# Calculated values of minimum direct gap and volume per atom for crystals that contain chlorine

We calculated the minimum direct gap and volume per atom of 12 crystals that contain chlorine with PBE+D3 as implemented in Quantum ESPRESSO 7.5, and the values are collected in the table. Unlike the other columns, the mean atomic mass was derived from the chemical formula rather than from the calculations.

\begin{tabular}{lrrrr}
\hline
crystal & structure & minimum direct gap (eV) & mean atomic mass (u) & volume per atom (Å³) \\
\hline
BiClO & P4/nmm & 3.01 & 86.81 & 19.102 \\
Cs2Sn2Br3Cl3 & P-4m2 & 0.70 & 84.93 & 37.613 \\
AgCl & rock salt & 3.05 & 71.66 & 21.102 \\
CdCl2 & R-3m & 3.62 & 61.10 & 25.540 \\
BaLiCl3 & cubic perovskite & 4.38 & 50.12 & 23.136 \\
CuCl & wurtzite & 0.63 & 49.50 & 19.145 \\
KCl & rock salt & 5.05 & 37.27 & 32.446 \\
Ca3PCl3 & Pm-3m & 1.79 & 36.79 & 25.883 \\
MgCl2 & R-3m & 5.49 & 31.74 & 22.725 \\
NaCl & rock salt & 5.07 & 29.22 & 22.652 \\
LiCl & wurtzite & 6.10 & 21.20 & 19.979 \\
LiCl & rock salt & 6.49 & 21.20 & 16.424 \\
\hline
\end{tabular}

The minimum direct gap ranged from 0.63 eV for CuCl to 6.49 eV for LiCl (rock salt). Crystals with a higher mean atomic mass generally had a smaller minimum direct gap, although the trend was not strict. Compared with CuCl, BiClO had a higher mean atomic mass (86.81 u against 49.50 u) but a larger minimum direct gap (3.01 eV against 0.63 eV), contrary to the trend. Replacing one element by the next one down its group lowered the minimum direct gap at every step: LiCl (rock salt) 6.49 eV, NaCl 5.07 eV, KCl 5.05 eV. A mean minimum direct gap of 5.66 eV was found for the 3 crystals that contain lithium, against 3.16 eV for the others.